## Crystals that contain boron: transverse speed of sound, bulk modulus, elastic constant C33 and elastic constant C11

Below are 16 crystals that contain boron. The columns give their transverse speed of sound, bulk modulus, elastic constant C33 and elastic constant C11. These values come from SevenNet-l3i5 calculations in SevenNet 0.13.0.

```
crystal           transverse speed of sound (km/s)  bulk modulus (GPa)  C33 (GPa)  C11 (GPa)
InBSb2 (R3m)                                  1.58                43.5      100.2         55
LaAl2B (P6_222)                               1.97                70.9       69.0        134
AlBBiAs (P3m1)                                2.14                51.4      140.6         81
ZrIr3B2 (P6/mmm)                              2.31               275.6      311.7        377
YCo3NiB (P6/mmm)                              2.71               170.1      274.4        236
GaB2As3 (P3m1)                                2.75                81.3      186.4        126
MnB2 (P6/mmm)                                 3.27               215.9      169.7        462
SmB5C (P4mm)                                  3.37               164.6      382.4        328
Mg6Si2B (P-62m)                               3.48                61.1       78.0        104
B5As4P (R3m)                                  3.68               129.8      232.5        221
TiMo2B6 (R-3m)                                3.69               288.4      351.9        471
AlB2SbP2 (P3m1)                               3.81                84.7      240.7        149
ZrVB2 (P4/mmm)                                4.41               160.5      423.5        321
BSbO4 (I4_1/amd)                              4.44               182.2      575.0        340
B4P3N (P6_3mc)                                6.39               174.5      479.7        325
BN (wurtzite)                                 8.97               379.5      824.7        801
```

The highest transverse speed of sound belongs to BN, with 8.97 km/s. The lowest belongs to InBSb2, with 1.58 km/s. Crystals with a higher transverse speed of sound mostly have a higher elastic constant C33 as well. This is a tendency, not a strict rule. Compare Mg6Si2B with ZrIr3B2. The transverse speed of sound is higher for Mg6Si2B, at 3.48 km/s against 2.31 km/s. The elastic constant C33 of Mg6Si2B, 78.0 GPa, is nevertheless lower than that of ZrIr3B2, 311.7 GPa.